**Densities of states near the Fermi level of crystals that contain niobium**

For this exercise we take 13 crystals that contain niobium and tabulate their densities of states near the Fermi level, values that were calculated with MS2 using VASP 6.6.1. Before these calculations, the structures were relaxed with PBE, a different method. The mean atomic mass in the table is not a result of the calculations but follows directly from the formula.

```
crystal,structure,mean atomic mass (u),DOS within 0.2 eV of the Fermi level (states/eV per atom)
TaNb3P3C,R3m,70.6,0.51
Nb2Co3Ag,R-3m,78.4,1.02
NbMoCN,R3m,53.7,0.38
Nb2Cu3Ag,R-3m,80.7,1.64
ZrNbSnO6,P3m1,44.3,0.29
NbSnPb2S6,P4/mmm,81.8,0.19
NbWSi,P-62m,101.6,0.36
ZrNbGeO6,P3m1,39.2,0.29
NbSnPb2Se6,P4/mmm,110.0,0.24
HfNbO4,P-4m2,55.9,0.67
NbSn2BiO6,P4/mmm,63.5,0.23
NbV2Zn,Ama2,65.0,0.97
Sr2NbBiO6,P4/mmm,57.3,0.14
```

The density of states near the Fermi level is highest for Nb2Cu3Ag, at 1.64 states/eV per atom, and lowest for Sr2NbBiO6, at 0.14 states/eV per atom. In this set of crystals, knowing the mean atomic mass tells us little about the density of states near the Fermi level.